## Shear modulus, lattice parameter c, density and lattice parameter b of crystals of space group P-1

Each row of the table is one of 13 crystals of space group P-1, and the columns give its shear modulus, lattice parameter c, density and lattice parameter b. The numbers were calculated in VASP with PBEsol.

| crystal | shear modulus (GPa) | c (Å) | density (g/cm³) | b (Å) |
|---|---|---|---|---|
| CsKTl2O2 | 10.86 | 7.37 | 6.601 | 7.366 |
| K2AgAuO4 | 25.32 | 5.85 | 5.977 | 5.571 |
| SrCaMg2O8 | 37.80 | 5.30 | 3.673 | 5.161 |
| PdPtAs4 | 47.89 | 6.15 | 8.553 | 4.724 |
| HfTiSn2O8 | 96.09 | 5.69 | 6.942 | 5.675 |
| ScTaO4 | 96.67 | 5.18 | 7.416 | 5.113 |
| Ti2GeSnO8 | 107.55 | 5.49 | 5.423 | 5.475 |
| TiSiSn2O8 | 113.27 | 5.45 | 5.784 | 5.418 |
| SiGe2SnO8 | 131.15 | 5.31 | 6.016 | 5.305 |
| ZrSi2GeO8 | 138.37 | 5.23 | 5.148 | 5.222 |
| HfSi2GeO8 | 145.84 | 5.22 | 6.489 | 5.216 |
| Si2GeSnO8 | 147.10 | 5.21 | 5.628 | 5.207 |
| TiSi2GeO8 | 155.07 | 5.16 | 4.763 | 5.152 |

As a rule, the shear modulus is lower where the lattice parameter c is larger. This is a tendency, not a strict law. Ti2GeSnO8 and SrCaMg2O8 are an example where the tendency fails: the lattice parameter c of Ti2GeSnO8 is larger (5.49 Å against 5.30 Å), and still its shear modulus, 107.55 GPa, is higher than the 37.80 GPa found for SrCaMg2O8. TiSi2GeO8 has the highest shear modulus in the table, at 155.07 GPa. The lowest shear modulus belongs to CsKTl2O2, at 10.86 GPa.